Below are 13 films with (11-20) faces with their mean nearest-neighbour distance and minimum direct gap. Each value was computed in Quantum ESPRESSO 7.5 at the PBEsol level.

```
crystal            crystal structure    film  mean nearest-neighbour distance (Å)  minimum direct gap (eV)
InN(11-20)                  wurtzite  10.6 Å                                 2.11                    0.419
AlIn3N4(11-20)                  P3m1   5.1 Å                                 1.99                    0.459
HgCdTe2(11-20)                  P3m1   9.2 Å                                 2.77                    1.143
Pb4SeS3(11-20)                  R-3m   8.4 Å                                 2.74                    1.272
Ca2BrN(11-20)                   R-3m   7.3 Å                                 2.43                    1.318
CdHgS2(11-20)                   P3m1   8.3 Å                                 2.48                    1.331
CdSe(11-20)                 wurtzite  10.8 Å                                 2.60                    1.367
Cd5Te4S(11-20)                   R3m   9.0 Å                                 2.69                    1.381
Cd5Te2SeS2(11-20)                R3m   4.3 Å                                 2.57                    1.967
Cd5Se2S3(11-20)                  R3m   4.2 Å                                 2.48                    1.987
LaYO3(11-20)                    P3m1   5.7 Å                                 2.20                    2.801
Al2O3(11-20)                    R-3c   4.8 Å                                 1.81                    2.988
MgSe(11-20)                 wurtzite   4.2 Å                                 2.50                    3.212
```

Top of the range in mean nearest-neighbour distance: HgCdTe2(11-20), 2.77 Å. Bottom: Al2O3(11-20), 1.81 Å. Sorting by mean nearest-neighbour distance does not sort the minimum direct gap in any clear way. Cd5Se2S3(11-20) and MgSe(11-20) nearly match in mean nearest-neighbour distance (2.48 Å, 2.50 Å). In minimum direct gap they are well apart (1.987 eV, 3.212 eV).